Crystals of two elements: calculated density of states near the Fermi level and Fermi velocity

The density of states near the Fermi level and Fermi velocity of 15 crystals of two elements were obtained from PBE+SOC calculations performed with VASP 6.6.1 and are collected in the table. The crystal structures had been relaxed beforehand with PBEsol.

```
crystal   structure  DOS within 0.2 eV of the Fermi level (states/eV per atom)  mean Fermi velocity (×10⁵ m/s)
SiGe2        I4/mmm                                                       0.43                           11.98
HfN       rock salt                                                       0.30                           10.75
TaN       rock salt                                                       0.37                           10.01
AlPt       I4_1/amd                                                       0.20                            9.44
NbN       rock salt                                                       0.44                            8.85
NbW2         I4/mmm                                                       0.40                            7.91
TaW2         I4/mmm                                                       0.41                            7.63
TiN       rock salt                                                       0.41                            7.24
TiW2         I4/mmm                                                       0.89                            4.48
HfRh3    Cu3Au type                                                       0.86                            4.33
LuPd3    Cu3Au type                                                       0.57                            4.07
ScPd3    Cu3Au type                                                       0.65                            3.69
ZrHf3          Pmm2                                                       0.82                            3.21
AgPt       I4_1/amd                                                       0.61                            2.82
CuPt       I4_1/amd                                                       0.68                            2.46
```

A higher Fermi velocity is, in most cases, accompanied by a lower density of states near the Fermi level. Not every pair fits. For TiW2 the Fermi velocity is 4.48 ×10⁵ m/s and the density of states near the Fermi level is 0.89 states/eV per atom. For AgPt they are 2.82 ×10⁵ m/s and 0.61 states/eV per atom. The density of states near the Fermi level of TiW2 is higher, although its Fermi velocity is higher.

A further exception is observed for SiGe2 and AlPt: the Fermi velocity of SiGe2 is higher (11.98 ×10⁵ m/s against 9.44 ×10⁵ m/s), but its density of states near the Fermi level is higher than that of AlPt (0.43 states/eV per atom against 0.20 states/eV per atom). The mean density of states near the Fermi level is 0.38 states/eV per atom for the 4 crystals that contain nitrogen and 0.59 states/eV per atom for those that do not. The highest density of states near the Fermi level in the table is found for TiW2 (0.89 states/eV per atom), and the lowest for AlPt (0.20 states/eV per atom).